## Results for crystals that contain lead: minimum direct gaps

For 9 crystals that contain lead, the table gives the minimum direct gaps calculated with AM05 in VASP 6.6.1. The crystal structures had been relaxed with r2SCAN before these calculations. Unlike the other columns, the mean atomic mass comes directly from the formula.

| crystal | structure | minimum direct gap (eV) | mean atomic mass (u) |
|---|---|---|---|
| Pb3Se2S | Immm | 0.363 | 135 |
| Ag2PbO2 | I4_1/amd | 1.208 | 91 |
| NbPb2BiO6 | Amm2 | 1.923 | 81 |
| ZrHfPb2O6 | P4/mmm | 2.386 | 78 |
| ScTaPb2O6 | P4/mmm | 2.044 | 74 |
| ZrSnPb2O6 | P4mm | 2.626 | 72 |
| CaHf2PbO6 | P4/mmm | 3.016 | 70 |
| Ti2SnPb3O9 | Cmmm | 2.360 | 65 |
| CaSn2PbO6 | P4/mmm | 2.630 | 58 |

With 3.016 eV, CaHf2PbO6 has the largest minimum direct gap listed, while Pb3Se2S has the smallest at 0.363 eV. As a rule, a larger minimum direct gap goes with a lower mean atomic mass in this table, though not in every case. Compared with Ti2SnPb3O9, ZrSnPb2O6 has the larger minimum direct gap (2.626 eV against 2.360 eV), yet its mean atomic mass, at 72 u against 65 u, is higher. A mean minimum direct gap of 2.539 eV is found for the 3 crystals that contain tin, against 1.823 eV for the others.